Crystals of space group P-3m1: densities of states near the Fermi level

The following table gathers 12 crystals of space group P-3m1, together with their densities of states near the Fermi level as calculated at the r2SCAN level in GPAW. The structures entering these calculations come from an earlier relaxation with rev-vdW-DF2. Keep in mind that the mean atomic mass needs no calculation at all: the formula alone determines it.

```
crystal,DOS within 0.2 eV of the Fermi level (states/eV per atom),mean atomic mass (u)
Ga2Pb2S5,0.0,79.35
Ge2As2O5,0.0,41.68
Ge2Bi2O5,0.1,71.47
Ge2Sb2O5,0.1,52.09
TiPtSe4,0.2,93.14
Ga2Ge2Te5,0.3,102.52
MgTl2C2,0.4,91.42
TiMo2Se6,0.4,79.29
V2Ge2O5,0.4,36.35
PdMoTe4,0.6,118.80
Tl2PbC2,0.7,128.00
CoH2O2,1.0,18.59
```

Grouping the crystals gives the following means for the density of states near the Fermi level: 0.2 states/eV per atom for the 5 that contain germanium, and 0.5 states/eV per atom for the remainder. The density of states near the Fermi level and the mean atomic mass do not appear to be related in any clear way for these crystals.